### Crystals that contain sodium: mean nearest-neighbour distance and effective hole mass

The table holds calculated mean nearest-neighbour distance and effective hole mass for 12 crystals that contain sodium. The method was HSE06, and the program was VASP.

```
crystal               mean nearest-neighbour distance (Å)  hole mass (mₑ)
Na2InH4BrO4 (P4/nmm)                                 1.43             1.7
CsNa2Bi (Heusler)                                    3.54             0.1
Na2InH4O4F (P4/nmm)                                  1.36             4.3
NaTaO2 (P6_3/mmc)                                    2.19             0.6
Na2InH4IO4 (P4/nmm)                                  1.45             1.6
Na2AlGaS4 (I-4)                                      2.39             0.7
Na3P (ReO3 type)                                     2.74             1.3
NaAlCd2Te4 (I-42m)                                   2.73             0.4
CsNa2Sb (Heusler)                                    3.49             0.3
CsNa2P (Heusler)                                     3.28             0.3
NaAlTe2 (I-42d)                                      2.74             0.5
NaAlSe2 (I-42d)                                      2.52             0.6
```

- Of all the crystals, Na2InH4O4F has the largest effective hole mass. It is 4.3 mₑ. At the other end stands CsNa2Bi, with 0.1 mₑ.
- Crystals with a larger mean nearest-neighbour distance mostly have a smaller effective hole mass.
- Na3P has a larger mean nearest-neighbour distance than NaTaO2 (2.74 Å against 2.19 Å). Yet its effective hole mass is larger: 1.3 mₑ against 0.6 mₑ.
- 3 crystals in the table contain indium. Their mean effective hole mass is 2.5 mₑ. The other crystals have a mean effective hole mass of 0.5 mₑ.

The calculations say nothing about whether each crystal can actually be made. Some of them exist only on paper.